The following table summarises calculated Debye temperature, minimum optical phonon frequency and maximum zone-centre phonon frequency without LO shift for 17 crystals of space group Pmm2, obtained with MACE-MPA-0 in MACE.

| crystal | elastic Debye temperature (K) | min. optical phonon at Γ (cm⁻¹) | max. phonon at Γ, no LO shift (cm⁻¹) |
|---|---|---|---|
| KLiTa2O6 | 490.1 | 71.66 | 836.5 |
| Ca2TiSnO6 | 403.9 | 55.00 | 744.2 |
| NbW2MoC4 | 579.7 | 138.31 | 621.7 |
| TiNbW2C4 | 544.6 | 133.98 | 609.3 |
| Hf2Ti2CN3 | 620.8 | 116.45 | 571.0 |
| ZrTiCr2N4 | 585.5 | 71.97 | 497.1 |
| TiTa2NbSi8 | 513.5 | 57.96 | 412.0 |
| ScCuSO | 439.6 | 102.97 | 411.7 |
| Al3Ga3As5N | 315.5 | 49.52 | 384.5 |
| AlCuRu2 | 407.1 | 84.76 | 314.6 |
| MnCoNi5Pd | 463.2 | 128.03 | 241.1 |
| Fe3CoNi4Pd4 | 418.9 | 85.24 | 231.8 |
| TaNbCo5Ru | 442.2 | 104.79 | 229.8 |
| Ni2CuSn | 323.4 | 90.73 | 220.5 |
| Ni2AgAu | 263.0 | 77.12 | 205.8 |
| PtIrRuW | 386.3 | 92.47 | 172.3 |
| Ag5PdSn2 | 179.2 | 39.42 | 139.2 |

Of the crystals listed, Hf2Ti2CN3 has the highest Debye temperature (620.8 K), while the lowest Debye temperature belongs to Ag5PdSn2 (179.2 K). Sorting the crystals by Debye temperature reveals a general tendency for the maximum zone-centre phonon frequency without LO shift to be higher where the Debye temperature is higher. A counterexample is provided by TiTa2NbSi8, whose Debye temperature of 513.5 K is higher than the 403.9 K of Ca2TiSnO6, while its maximum zone-centre phonon frequency without LO shift of 412.0 cm⁻¹ is lower than that of Ca2TiSnO6, which is 744.2 cm⁻¹. The Debye temperature is nearly identical for Ca2TiSnO6 and AlCuRu2, at 403.9 K and 407.1 K, but their maximum zone-centre phonon frequency without LO shift differs markedly, being 744.2 cm⁻¹ and 314.6 cm⁻¹ respectively.